This report covers 10 films that contain magnesium. Their band gap and ionisation energy were obtained from PBE calculations carried out in VASP 6.6.1 and are given in the following table.

| crystal | crystal structure | film | band gap (eV) | ionisation energy (eV) |
|---|---|---|---|---|
| MgCoO2(100) | Pmn2_1 | 4.9 Å | 0.35 | 4.0 |
| Mg2Sn2SbAs3(11-20) | – | 9 Å, Sb at the surface | 0.43 | 4.9 |
| MgMnS2(010) | Cm | 7.3 Å | 0.60 | 5.1 |
| CaMgGe(110) | half-Heusler | 9.6 Å | 0.66 | 3.6 |
| MgTe(001) | – | 12 Å, Te at the surface | 0.74 | 5.0 |
| MgCd2O3(11-20) | P3m1 | 8.7 Å | 0.91 | 5.5 |
| Mg3Zn2O5(001) | Immm | 22.7 Å | 1.26 | 5.7 |
| Mg2SnO4(100) | Pbam | 10.4 Å | 1.72 | 6.5 |
| Mg5ZnO6(100) | C2/m | 6.4 Å | 2.93 | 5.1 |
| MgH2(100) | rutile | 6.8 Å | 3.21 | 6.0 |

A larger band gap is, for the most part, accompanied by a higher ionisation energy. The comparison of CaMgGe(110) with Mg2Sn2SbAs3(11-20) runs against this tendency. Although the band gap of CaMgGe(110) is larger, at 0.66 eV compared with 0.43 eV, its ionisation energy of 3.6 eV is lower than the 4.9 eV of Mg2Sn2SbAs3(11-20). Another exception concerns Mg5ZnO6(100) and Mg3Zn2O5(001). With a band gap of 2.93 eV, Mg5ZnO6(100) exceeds Mg3Zn2O5(001) (1.26 eV) in this respect, but its ionisation energy (5.1 eV) is lower than that of Mg3Zn2O5(001) (5.7 eV). Among all entries, the band gap is largest for MgH2(100), with 3.21 eV, and smallest for MgCoO2(100), with 0.35 eV.